Computed work function and density of states near the Fermi level of films with (100) faces

The work function and density of states near the Fermi level of 8 films with (100) faces were calculated with r2SCAN in VASP 6.6.1 and are listed below. Structures: relaxed with PBEsol before these calculations.

```
crystal	crystal structure	film	work function (eV)	DOS within 0.2 eV of the Fermi level (states/eV per atom)
SrSnP(100)	P4/nmm	6.5 Å	3.3	0.240
NiPdGe(100)	P4/nmm	5.4 Å	4.6	0.489
CoNiSiGe(100)	P2_1	13.5 Å	4.7	0.505
RuO2(100)	rutile	6.7 Å	5.8	0.613
TiPdSi2(100)	Pmn2_1	3.9 Å	4.6	0.622
Co3Pd(100)	Imm2	5.1 Å	4.4	0.854
TiCd(100)	P4/nmm	5.7 Å	3.7	1.067
ReMo2(100)	Fmmm	7.8 Å	4.0	1.074
```

Work function: maximum 5.8 eV (RuO2(100)), minimum 3.3 eV (SrSnP(100)). Sorting by work function gives no clear order in the density of states near the Fermi level.